For 17 films with (10-10) faces, we calculated the mean nearest-neighbour distance, surface energy and work function with r2SCAN in the unnamed plane-wave code, and the results are gathered in the table below.

```
crystal          crystal structure    film  mean nearest-neighbour distance (Å)  surface energy (J/m²)  work function (eV)
Ti2CN(10-10)                  R-3m   5.2 Å                                 1.94                  3.765               4.043
Re2C(10-10)               P6_3/mmc   5.0 Å                                 2.04                  3.287               4.732
Ir3W(10-10)               P6_3/mmc  14.3 Å                                 2.68                  3.208               5.075
Ti2O(10-10)              CdI2 type  12.9 Å                                 2.09                  2.953               3.793
Cr2N(10-10)                  P-31m   4.1 Å                                 1.89                  2.751               4.225
Ti2GaC(10-10)             P6_3/mmc   7.9 Å                                 2.23                  2.670               3.944
Fe2Co3Ge(10-10)              P-3m1   3.4 Å                                 2.34                  2.417               4.218
HfN(10-10)               NiAs type  10.8 Å                                 2.22                  2.221               3.942
GaCuO2(10-10)                 R-3m   6.9 Å                                 1.84                  1.950               5.723
Ti3Sn(10-10)              P6_3/mmc   5.1 Å                                 2.75                  1.642               4.464
Pd(10-10)                      hcp  19.2 Å                                 2.71                  1.557               5.191
WN(10-10)                 wurtzite   7.5 Å                                 1.97                  1.417               4.353
ZrS(10-10)               NiAs type   8.7 Å                                 2.55                  1.284               3.378
Y(10-10)                       hcp  18.7 Å                                 3.52                  1.024               3.376
BaCu(10-10)               P6_3/mmc   3.9 Å                                 2.71                  0.634               2.695
AuSn(10-10)              NiAs type  15.0 Å                                 2.81                  0.613               4.309
InSn(10-10)              NiAs type   4.0 Å                                 2.99                  0.459               4.201
```

For the surface energy, the two extremes are Ti2CN(10-10), at 3.765 J/m², and InSn(10-10), at 0.459 J/m². Crystals with a larger mean nearest-neighbour distance mostly have a lower surface energy, although this is a tendency rather than a strict rule. Not every pair follows this. Although Ir3W(10-10) has a larger mean nearest-neighbour distance than WN(10-10) (2.68 Å against 1.97 Å), its surface energy is higher (3.208 J/m² against 1.417 J/m²). If we separate out the 3 crystals that contain carbon, their surface energy averages 3.241 J/m². For the rest, the average is 1.724 J/m².